For 9 films with (10-10) faces, the electron affinity and ionisation energy were calculated in GPAW with PBEsol, and the table collects the results.

```
crystal           crystal structure                    film  electron affinity (eV)  ionisation energy (eV)
Na2LiBi(10-10)                    –  9 Å, Li at the surface                    3.38                     3.4
BaP2C(10-10)                   R-3m                   4.5 Å                    3.12                     4.3
CdPb2SeS2(10-10)              P-3m1                   7.1 Å                    4.02                     5.1
LuF3(10-10)                   P-3m1                   9.9 Å                    2.11                     8.4
SiGe2Sn(10-10)               P6_3mc        10.7 Å, H-capped                    3.96                     4.4
GeC(10-10)                 wurtzite         5.6 Å, H-capped                    1.66                     4.6
AlInO3(10-10)              P6_3/mmc                   5.6 Å                    4.51                     6.1
BaCa2F6(10-10)                P-3m1                  14.0 Å                    1.10                     6.7
NaS(10-10)                    P-62m                  11.0 Å                    3.55                     3.7
```

The ionisation energy and the electron affinity did not appear to be related in any clear way here. At the top of the range in electron affinity stood AlInO3(10-10) with 4.51 eV, and at the bottom BaCa2F6(10-10) with 1.10 eV.